Listed below are the mean nearest-neighbour distance and band gap of 10 crystals of three elements, as calculated with PBEsol in CP2K 2026.2.

```
crystal,structure,mean nearest-neighbour distance (Å),band gap (eV)
NaAuTe,P6_3/mmc,2.947,0.00
Li3SeS2,P4/mmm,2.672,0.00
LaTiAl4,P6/mmm,2.757,0.00
Sn4PbS5,I4/mmm,2.894,0.00
ZnCu2O4,I4_1/a,1.894,0.00
B3SbP2,Cmc2_1,2.002,0.47
HfSn3O8,R-3,2.105,1.50
ScAuO2,P6_3/mmc,2.058,1.74
Sr2I2O,Cmmm,2.884,2.25
ZrSO,P2_13,2.252,2.37
```

A mean band gap of 1.57 eV is found for the 5 crystals that contain oxygen, and one of 0.09 eV for all others. In this table, band gap and mean nearest-neighbour distance show no clear relation.